**Band gap, work function and surface energy of films that contain tin**

The table lists the band gap, work function and surface energy of 9 films that contain tin. All values were calculated with PBEsol in Quantum ESPRESSO.

| crystal | crystal structure | film | band gap (eV) | work function (eV) | surface energy (J/m²) |
|---|---|---|---|---|---|
| Ni3Sn2Bi2(001) | C2/m | 5.2 Å | 0.000 | 4.128 | 0.712 |
| InAuSn2(110) | P4/mmm | 7.3 Å | 0.000 | 4.199 | 0.473 |
| SiSn3(110) | I-42d | 11.2 Å | 0.000 | 4.240 | 0.490 |
| AuSn4(001) | Ccce | 13.0 Å | 0.000 | 4.251 | 0.609 |
| PdSn(001) | Pnma | 9.4 Å | 0.000 | 4.313 | 1.175 |
| MnCoSn2(110) | Heusler | 6.7 Å | 0.000 | 4.319 | 0.460 |
| Si2GeSnC2(100) | Imm2 | 9.3 Å | 0.000 | 4.392 | 1.692 |
| Ti2SnBrN3(110) | P4/mmm | 10.8 Å | 0.000 | 4.514 | −0.148 |
| Mg2SiSnN4(100) | I-4 | 7.1 Å | 0.000 | 5.425 | 2.971 |

The work function and the surface energy show no clear relation in this table. Split the table in two. The 3 crystals that contain silicon have a mean surface energy of 1.718 J/m². The rest have 0.547 J/m². The surface energy ranges from −0.148 J/m² for Ti2SnBrN3(110) to 2.971 J/m² for Mg2SiSnN4(100).